Below are the electron affinity, ionisation energy, mean nearest-neighbour distance and energy above the bulk of 8 sheets that contain tungsten. The calculations used r2SCAN+D3(BJ) as implemented in the unnamed plane-wave code.

```
crystal	form	electron affinity (eV)	ionisation energy (eV)	mean nearest-neighbour distance (Å)	energy above the bulk (J/m²)
WMoTe4	single layer	3.769	4.9	2.720	0.43
WMoTe2S2	2 layers	4.062	5.1	2.506	0.41
WMoSe2S2	5 layers	4.167	5.2	2.442	0.48
WS2	single layer	3.960	5.9	2.406	0.45
WMo2S6	single layer	4.359	6.1	2.401	0.45
Cu2WS4	3 layers	4.241	5.9	2.250	0.35
WMoO4	3 layers	5.498	6.5	2.018	0.46
HfW2O8	2 layers	5.069	9.4	1.789	0.56
```

There is a tendency for the mean nearest-neighbour distance to be smaller when the electron affinity is larger. WMoTe2S2 and WS2 go against this tendency. WMoTe2S2 has the larger electron affinity (4.062 eV against 3.960 eV), yet its mean nearest-neighbour distance is larger: 2.506 Å against 2.406 Å.